This table gives calculated minimum direct gaps for 19 crystals that contain oxygen. The calculations used LDA and were run in FLEUR. Before the calculations, each structure was relaxed with r2SCAN. The mean atomic mass is set by the formula alone, not by the calculations.

```
crystal    structure  minimum direct gap (eV)  mean atomic mass (u)
Zr3SiO8         Immm                     2.39                  35.8
Sc3GaO6           R3                     4.26                  30.1
AlGaCu2O4       C2/m                     1.58                  36.0
Al2CuAgO4      P-6m2                     1.94                  36.2
AlGaCu2O4      P-3m1                     2.12                  36.0
HfTiO4         P-4m2                     2.37                  48.4
Ba2VInO6       Fm-3m                     1.73                  53.6
Si3SnO8         Cmmm                     3.43                  27.6
Hf3TiO8         C222                     2.96                  59.3
TiO2        I4_1/amd                     2.35                  26.6
BaTiO3           R-3                     3.55                  46.6
HfO2        P4_2/nmc                     4.62                  70.2
TiRuO3           R3c                     0.44                  39.4
InBi2BrO4     P4/mmm                     1.98                  84.6
Cu2O           Pn-3m                     0.54                  47.7
BeO         P4_2/mnm                     7.15                  12.5
HfO2          Pca2_1                     4.45                  70.2
ScInO3          P3m1                     2.12                  41.6
MgCd2O3         P3m1                     0.22                  49.5
```

By minimum direct gap, BeO comes out on top with 7.15 eV and MgCd2O3 at the bottom with 0.22 eV. In this set, the minimum direct gap and the mean atomic mass seem to vary independently of each other.